### Computed volume per atom and density of states near the Fermi level for crystals that contain copper

Computed with r2SCAN (GPAW 26.7.0): volume per atom and density of states near the Fermi level for 13 crystals that contain copper.

| crystal | structure | volume per atom (Å³) | DOS within 0.2 eV of the Fermi level (states/eV per atom) |
|---|---|---|---|
| TlCuTe2 | I-42d | 31.3 | 0.07 |
| LiCuH2 | P4/mmm | 8.0 | 0.12 |
| InCu2 | C2/m | 15.0 | 0.23 |
| Cu3Sb | Fm-3m | 14.7 | 0.28 |
| Cu2AuSn | P4/mmm | 15.8 | 0.29 |
| Al4CuRu | Cmmm | 13.9 | 0.29 |
| AlCu | P2/m | 13.3 | 0.30 |
| MgCuPI | Pmm2 | 25.9 | 0.47 |
| Nb2Al3CuRu4 | Amm2 | 14.4 | 0.49 |
| CuO | Cmce | 10.3 | 0.59 |
| CuSe | zinc blende | 20.2 | 0.79 |
| CuClF | half-Heusler | 14.3 | 1.36 |
| NiCuRu | Imm2 | 12.0 | 1.39 |

There is no clear relation between the density of states near the Fermi level and the volume per atom in this table. NiCuRu has the highest density of states near the Fermi level (1.39 states/eV per atom), TlCuTe2 the lowest (0.07 states/eV per atom).